## Computed distance to the site's neighbours and change in volume per atom, point defects in crystals that contain sulfur

Below are the distance to the site's neighbours and change in volume per atom for 14 point defects in crystals that contain sulfur. All values are my own calculations, done with SevenNet-0+D3(BJ) in SevenNet 0.13.0.

```
crystal    crystal structure                                                              defect  mean distance to neighbours (Å)  change in volume (%)
TiSnSeS3                P3m1                                          Sb-doped, cell of 24 atoms                           2.8558                  1.22
IrS2                    Pnma                                          As-doped, cell of 48 atoms                           2.4128                  0.16
ZrHfS4                 P-3m1                                          Ti-doped, cell of 54 atoms                           2.4558                 -0.99
ZrSnS4                  P2/m                                          Te-doped, cell of 24 atoms                           2.8933                  2.76
Ga4TeSeS2               P3m1                                          Br-doped, cell of 32 atoms                           2.6021                 -1.05
SbSI                    Pnma                                          Si-doped, cell of 24 atoms                           2.2476                  0.39
Hf2SnS6                P-3m1                                          Br-doped, cell of 36 atoms                           2.7300                  0.24
Zn2SeS                 P-4m2                   6.25% Al, +0.5% biaxial strain in the (001) plane                           2.3432                  0.10
Sn4SeS7                   Cm                                                            7.14% As                           2.6635                  0.46
Mo2Se3S                 P3m1                                          As-doped, cell of 24 atoms                           2.5269                  1.12
Sn2SeS3                 P3m1  Ti-doped, +1% biaxial strain in the (0001) plane, cell of 24 atoms                           2.4760                 -2.24
HfS2               CdI2 type                                          Bi-doped, cell of 27 atoms                           3.0005                  6.52
Hf3Se2S4                  Cm                                          As-doped, cell of 27 atoms                           2.6743                  0.75
Rb2S            antifluorite                                                             6.25% I                           3.6536                  2.15
```

Sorting by distance to the site's neighbours roughly sorts by change in volume per atom too, since larger distances to the site's neighbours tend to come with larger changes in volume per atom. An exception is Br-doped Ga4TeSeS2: its distance to the site's neighbours is larger than that of Si-doped SbSI (2.6021 Å against 2.2476 Å), yet its change in volume per atom is smaller (-1.05 % against 0.39 %). Likewise, Br-doped Hf2SnS6 does not follow the trend when set against As-doped Mo2Se3S: with 2.7300 Å its distance to the site's neighbours is larger than the 2.5269 Å of As-doped Mo2Se3S, and still its change in volume per atom is smaller (0.24 % vs. 1.12 %). Bi-doped HfS2 has the largest change in volume per atom in the table, 6.52 %, and Ti-doped Sn2SeS3 has the smallest change in volume per atom, -2.24 %.